Change in volume per atom, gap between filled and empty levels and distance to the site's neighbours for a set of point defects in crystals that contain oxygen

Below you will find 6 point defects in crystals that contain oxygen, together with their change in volume per atom, gap between filled and empty levels and distance to the site's neighbours. These numbers were calculated using the unnamed plane-wave code and r2SCAN+rVV10+SOC.

<table>
<tr><th>crystal</th><th>crystal structure</th><th>defect</th><th>change in volume (%)</th><th>gap between filled and empty levels (eV)</th><th>mean distance to neighbours (Å)</th></tr>
<tr><td>PbO2</td><td>Pa-3</td><td>12.5% Ge</td><td>−4.4</td><td>0.063</td><td>1.96</td></tr>
<tr><td>PbO</td><td>P6_3mc</td><td>Sb-doped, cell of 32 atoms</td><td>−1.2</td><td>0.000</td><td>2.07</td></tr>
<tr><td>TiO2</td><td>I4_1/amd</td><td>10% Pd</td><td>0.5</td><td>1.946</td><td>1.98</td></tr>
<tr><td>NbAlO4</td><td>C2/m</td><td>16.7% Ga</td><td>1.0</td><td>4.025</td><td>1.97</td></tr>
<tr><td>ZnO</td><td>zinc blende</td><td>3.7% Pb</td><td>2.2</td><td>0.903</td><td>2.27</td></tr>
<tr><td>GaAgO2</td><td>R-3m</td><td>Pb-doped, cell of 52 atoms</td><td>3.0</td><td>0.000</td><td>2.20</td></tr>
</table>

Broadly speaking, where the change in volume per atom is larger, the distance to the site's neighbours is larger as well. Compared with Sb-doped PbO, NbAlO4 with 16.7% Ga has the larger change in volume per atom (1.0 % against −1.2 %), yet its distance to the site's neighbours of 1.97 Å is smaller than the 2.07 Å of Sb-doped PbO. The change in volume per atom ranges from −4.4 % for PbO2 with 12.5% Ge up to 3.0 % for Pb-doped GaAgO2.